For 16 crystals of space group R-3m that contain sulfur, band gaps were computed. The method was PBEsol, and the program was the unnamed code. The table shows the results. Unlike the other values, the mean atomic mass is fixed by the formula. The band gaps here come from PBEsol. Such band gaps are usually smaller than measured ones.

```
crystal  band gap (eV)  mean atomic mass (u)
MoS2              0.00                    53
TlBiS2            0.15                   119
KTlS2             0.89                    77
TiS               0.00                    40
MgS               0.00                    28
SiS2              1.12                    31
CdS               0.00                    72
KLaS2             2.54                    61
NaYS2             2.14                    44
Zr2TeS            0.00                    86
MgAl2S4           1.93                    30
NiS2              0.05                    41
GaS               1.72                    51
ZrS               0.00                    62
Pb2SeS            0.17                   131
PbSnS2            0.24                    98
```

The mean atomic mass varies without clear relation to the band gap.